## Calculated mean nearest-neighbour distance and band gap of crystals that contain nitrogen

Here we compare 10 crystals that contain nitrogen in terms of their mean nearest-neighbour distance and band gap. The values were computed with PBEsol, using SIESTA 5.4.2.

| crystal | structure | mean nearest-neighbour distance (Å) | band gap (eV) |
|---|---|---|---|
| KN2 | I4/mmm | 1.6850 | 0.000 |
| GaInAsN | P3m1 | 2.1486 | 0.000 |
| HfMoN2 | P-6m2 | 2.1950 | 0.000 |
| Ga2B4P3N3 | Cm | 1.6641 | 0.000 |
| VWCN | R3m | 2.0619 | 0.000 |
| YGa2N3 | Cmcm | 2.0403 | 0.508 |
| Al2GaInN4 | P3m1 | 1.9371 | 1.198 |
| InAlN2 | P4/mmm | 2.2140 | 1.239 |
| Ba2HN | P-3m1 | 2.7652 | 1.464 |
| AlBN2 | R3m | 1.6479 | 3.014 |

The mean nearest-neighbour distance does not follow the band gap in any recognisable way across this set. Averaged over the 3 crystals that contain aluminium, the band gap is 1.817 eV, compared with 0.282 eV for the remaining ones.

Band gaps calculated with PBEsol are usually smaller than measured ones.